For 11 crystals of the CsCl type, the bulk modulus and lattice parameter a given in the table were obtained from PBEsol calculations performed with the unnamed plane-wave code.

```
crystal  bulk modulus (GPa)  a (Å)
YCu                      78  3.428
GdRh                    116  3.405
LuPd                    112  3.390
ScAu                    117  3.356
ScPd                    124  3.266
PdIn                    136  3.247
HfOs                    239  3.224
AuZn                    143  3.129
TiRu                    235  3.048
TiCo                    196  2.941
CoGa                    201  2.840
```

Of all entries, YCu shows the largest lattice parameter a, 3.428 Å, and CoGa the smallest, 2.840 Å. A smaller lattice parameter a is mostly found in crystals whose bulk modulus is higher. Not all pairs follow the trend. For HfOs, the bulk modulus is higher than for TiCo (239 GPa against 196 GPa), while the lattice parameter a of HfOs (3.224 Å) is larger than that of TiCo (2.941 Å).